Distance to the site's neighbours and change in volume per atom of bismuth-doped crystals: calculated values

For each of 9 bismuth-doped crystals, the table gives the distance to the site's neighbours and change in volume per atom as calculated with PET-OMat-S in UPET 0.3.1.

| crystal | crystal structure | defect | mean distance to neighbours (Å) | change in volume (%) |
|---|---|---|---|---|
| MnTe2 | Pa-3 | Bi-doped, cell of 24 atoms | 2.7717 | 2.41 |
| ZrGeO4 | P4/nbm | Bi-doped, cell of 24 atoms | 2.1451 | 5.84 |
| Y3ScO6 | R3 | Bi-doped, cell of 30 atoms | 2.3989 | 1.39 |
| AlGaCu2Se4 | I-4 | Bi-doped, cell of 32 atoms | 2.6545 | 2.19 |
| In2O3 | R-3c | Bi-doped, cell of 40 atoms | 2.3567 | 1.62 |
| Cd2SnO4 | Imma | Bi-doped, cell of 28 atoms | 2.2813 | 2.64 |
| Si3Ge3Sn2 | P3m1 | Bi-doped, cell of 32 atoms | 2.7171 | 1.13 |
| Cu2Sb | P4/nmm | Bi-doped, cell of 24 atoms | 2.8508 | 1.09 |
| GdSb | rock salt | Bi-doped, cell of 32 atoms | 3.1746 | 0.35 |

The largest distance to the site's neighbours in the table belongs to Bi-doped GdSb (3.1746 Å), the smallest to Bi-doped ZrGeO4 (2.1451 Å). Crystals with a larger distance to the site's neighbours mostly have a smaller change in volume per atom. An exception to this is Bi-doped MnTe2. Its distance to the site's neighbours (2.7717 Å) is larger than that of Bi-doped Y3ScO6 (2.3989 Å), yet its change in volume per atom (2.41 %) is larger than the 1.39 % of Bi-doped Y3ScO6. Averaged over the 4 crystals that contain oxygen, the distance to the site's neighbours is 2.2955 Å. For the rest it is 2.8337 Å.